Computed product of resistivity and mean free path, mean nearest-neighbour distance, elastic constant C44 and heat capacity at 300 K for crystals of three elements

The table below lists the product of resistivity and mean free path, mean nearest-neighbour distance, elastic constant C44 and heat capacity at 300 K of 7 crystals of three elements, calculated with PBEsol in VASP.

| crystal | resistivity × mean free path (×10⁻¹⁶ Ω m²) | mean nearest-neighbour distance (Å) | C44 (GPa) | isobaric heat capacity at 300 K (J/(K·mol of atoms)) |
|---|---|---|---|---|
| NbVN2 (P-6m2) | 18.110 | 2.11 | 243.63 | 17.68 |
| ZrHf2C3 (I4/mmm) | 32.908 | 2.30 | 167.19 | 19.02 |
| ScInAg2 (Heusler) | 14.558 | 2.89 | 66.98 | 25.13 |
| SrCuO2 (P4/mmm) | 20.254 | 2.11 | 54.41 | 22.26 |
| SrGa2H2 (P-3m1) | 102.830 | 1.86 | 47.59 | 17.45 |
| Li2InAu (F-43m) | 9.710 | 2.79 | 44.44 | 23.64 |
| Al2CuAg (P-6m2) | 10.028 | 2.61 | 38.09 | 24.30 |

Among these crystals, ScInAg2 has the highest heat capacity at 300 K, at 25.13 J/(K·mol of atoms), and SrGa2H2 the lowest, at 17.45 J/(K·mol of atoms). For most pairs of crystals, the one with the larger mean nearest-neighbour distance also has the higher heat capacity at 300 K. The trend does not hold for ZrHf2C3 and SrCuO2. Although the mean nearest-neighbour distance of ZrHf2C3 is larger, at 2.30 Å compared with 2.11 Å, its heat capacity at 300 K is lower: 19.02 J/(K·mol of atoms) against 22.26 J/(K·mol of atoms).